Defect formation energy and gap between filled and empty levels of cadmium interstitials in crystals that contain sulfur from calculation

All values of defect formation energy and gap between filled and empty levels in the table refer to 6 cadmium interstitials in crystals that contain sulfur and were computed with GPAW at the r2SCAN level.

\begin{tabular}{lrrrr}
\hline
crystal & crystal structure & defect & defect formation energy (eV) & gap between filled and empty levels (eV) \\
\hline
CdS & wurtzite & Cd interstitial, cell of 37 atoms & 2.5 & 0.00 \\
Cd6TeSe3S2 & Pm & Cd interstitial, cell of 25 atoms & 2.6 & 0.00 \\
Cd3Se2S & I-4m2 & Cd interstitial, cell of 31 atoms & 2.4 & 0.58 \\
MgCd3Se2S2 & Cmm2 & Cd interstitial, cell of 33 atoms & 2.8 & 0.94 \\
Cd5HgSe3S3 & P3m1 & Cd interstitial, cell of 37 atoms & 0.8 & 0.96 \\
ZnCd3S4 & P-43m & Cd interstitial, cell of 33 atoms & 2.7 & 1.13 \\
\hline
\end{tabular}

No systematic connection between the defect formation energy and the gap between filled and empty levels is apparent in these data. We treat the defects as neutral and give their energies for the exchange of atoms with the pure elements.